For a first look at point defects in crystals that contain mercury, the table shows the outward shift of the neighbours and maximum gap near the Fermi level of 11 of them, as calculated with PBEsol in Quantum ESPRESSO.

```
crystal       crystal structure                                                                 defect  mean outward shift of neighbours (Å)  max. gap near the Fermi level (eV)
CsHgF3                   P4/mmm  Hg vacancy, −1.2% biaxial strain in the (001) plane, cell of 29 atoms                                  0.24                                1.64
Cd3Hg2Te3Se2                R3m                   Se vacancy (next to 1 Cd and 3 Hg), cell of 29 atoms                                  0.06                                0.37
Hg2SeS                    P-4m2                                            S vacancy, cell of 31 atoms                                 −0.02                                0.32
Cd5HgS6                    P3m1                             Cd vacancy (site 3 of 5), cell of 35 atoms                                 −0.13                                0.65
Cd2HgS3                   I-4m2    Hg vacancy, +1% biaxial strain in the (001) plane, cell of 29 atoms                                 −0.15                                0.66
ZnHgS2                   P6_3mc                    S vacancy (next to 1 Hg and 3 Zn), cell of 31 atoms                                 −0.16                                0.63
Cd3HgSeS3                  P3m1                                           Hg vacancy, cell of 31 atoms                                 −0.16                                0.63
CdHgS2                    P-4m2                                           Hg vacancy, cell of 31 atoms                                 −0.17                                0.44
Al3InHg2Se8                  C2                             Se vacancy (site 1 of 4), cell of 27 atoms                                 −0.28                                1.30
TiHg4GeSe8                   C2                             Hg vacancy (site 2 of 3), cell of 27 atoms                                 −0.32                                0.59
CdHg3Te4                  P-43m                                           Te vacancy, cell of 31 atoms                                 −0.46                                0.34
```

The maximum gap near the Fermi level runs from 0.32 eV for the S vacancy in Hg2SeS up to 1.64 eV for the Hg vacancy in CsHgF3. For this set of crystals, there is no clear link between the outward shift of the neighbours and the maximum gap near the Fermi level. We can split the table into two groups: 6 crystals that contain cadmium, with a mean maximum gap near the Fermi level of 0.52 eV, and the rest, with a mean of 0.90 eV.